Minimum direct gap, electron affinity and ionisation energy for a set of films that contain oxygen

The table lists the minimum direct gap, electron affinity and ionisation energy of 11 films that contain oxygen, calculated with PBEsol in VASP. The crystal structures had been relaxed beforehand with r2SCAN.

```
crystal          crystal structure    film  minimum direct gap (eV)  electron affinity (eV)  ionisation energy (eV)
Ca4P2O(100)                 I4/mmm  11.3 Å                    0.203                     2.7                     2.9
MgO(110)                 rock salt  19.3 Å                    2.215                     2.5                     4.7
Y2ScAlO6(11-20)              P-6m2   7.1 Å                    3.212                     1.9                     5.1
Ag4WO4(001)                 I4/mmm   9.7 Å                    1.400                     3.9                     5.3
BaZrO3(100)                 I4/mcm  11.9 Å                    3.553                     2.5                     6.0
InGaZnO4(11-20)                R3m   8.2 Å                    1.517                     4.7                     6.0
LiTaO3(11-20)                  R3c   5.2 Å                    3.924                     2.4                     6.3
PbSbAsO6(11-20)               P312   5.2 Å                    3.026                     3.6                     6.6
HfSnO4(100)                   Cmmm  13.4 Å                    1.551                     6.0                     7.5
HfGeO4(100)                   Cmmm   9.7 Å                    0.755                     6.9                     7.7
SiGeO4(100)                   Cmmm  15.3 Å                    2.902                     5.1                     8.0
```

The electron affinity ranges from 1.9 eV for Y2ScAlO6(11-20) to 6.9 eV for HfGeO4(100). In most cases, a larger electron affinity goes with a higher ionisation energy. The tendency does not hold for Ca4P2O(100) and LiTaO3(11-20). Although Ca4P2O(100) has the larger electron affinity, 2.7 eV compared with 2.4 eV, its ionisation energy of 2.9 eV is lower than the 6.3 eV of LiTaO3(11-20).